Worked example: band gap and mean nearest-neighbour distance of crystals of space group Fddd

Below are 6 crystals of space group Fddd. For each one the band gap and mean nearest-neighbour distance were calculated with PBE+D3(BJ), using VASP 6.6.1.

```
crystal  band gap (eV)  mean nearest-neighbour distance (Å)
LiH2N             3.56                                 1.28
Na2SO4            5.21                                 1.73
Ag2SO4            1.19                                 1.74
Ag2TeO4           0.00                                 1.98
LiAuO             0.52                                 1.99
CuTeBr            0.79                                 2.51
```

Of all the crystals, CuTeBr has the largest mean nearest-neighbour distance. It is 2.51 Å. At the other end stands LiH2N, with 1.28 Å. The mean nearest-neighbour distance and the band gap mostly move in opposite ways. A crystal with a larger mean nearest-neighbour distance usually has a smaller band gap. CuTeBr has a larger mean nearest-neighbour distance than Ag2TeO4 (2.51 Å against 1.98 Å). Yet its band gap is larger: 0.79 eV against 0.00 eV. Na2SO4 and Ag2SO4 have nearly the same mean nearest-neighbour distance, 1.73 Å and 1.74 Å. Their band gap differs clearly: 5.21 eV against 1.19 eV.

The band gaps here come from PBE+D3(BJ). These are usually smaller than measured band gaps.